## Mean nearest-neighbour distance, density of states near the Fermi level and surface energy of films with (0001) faces

For 6 films with (0001) faces, I calculated mean nearest-neighbour distance, density of states near the Fermi level and surface energy with LDA in CP2K, and the table collects them.

\begin{tabular}{lrrrrr}
\hline
crystal & crystal structure & film & mean nearest-neighbour distance (Å) & DOS within 0.2 eV of the Fermi level (states/eV per atom) & surface energy (J/m²) \\
\hline
In(0001) & P6\_3/mmc & 5.4 Å & 3.2702 & 0.64 & 0.5 \\
Sc(0001) & hcp & 5.1 Å & 2.9684 & 2.77 & 1.4 \\
Ag(0001) & P6\_3/mmc & 16.4 Å & 2.8353 & 0.29 & 1.2 \\
Cu2Sn3(0001) & P6\_3/mmc & 12.6 Å & 2.6014 & 0.50 & 0.8 \\
VSi2(0001) & P6\_222 & 10.5 Å & 2.4488 & 0.86 & 2.6 \\
Sb(0001) & R-3m & 11.0 Å & 2.9008 & 0.09 & 0.3 \\
\hline
\end{tabular}

Crystals with a higher surface energy mostly have a higher density of states near the Fermi level as well, though not in every case. Against the tendency, Ag(0001) and In(0001) stand the other way round in density of states near the Fermi level: Ag(0001) has the higher surface energy (1.2 J/m² vs. 0.5 J/m²), but a density of states near the Fermi level of 0.29 states/eV per atom, which is lower than 0.64 states/eV per atom. For Sb(0001) the surface energy is 0.3 J/m², the lowest in the set, whereas VSi2(0001) reaches 2.6 J/m², the highest.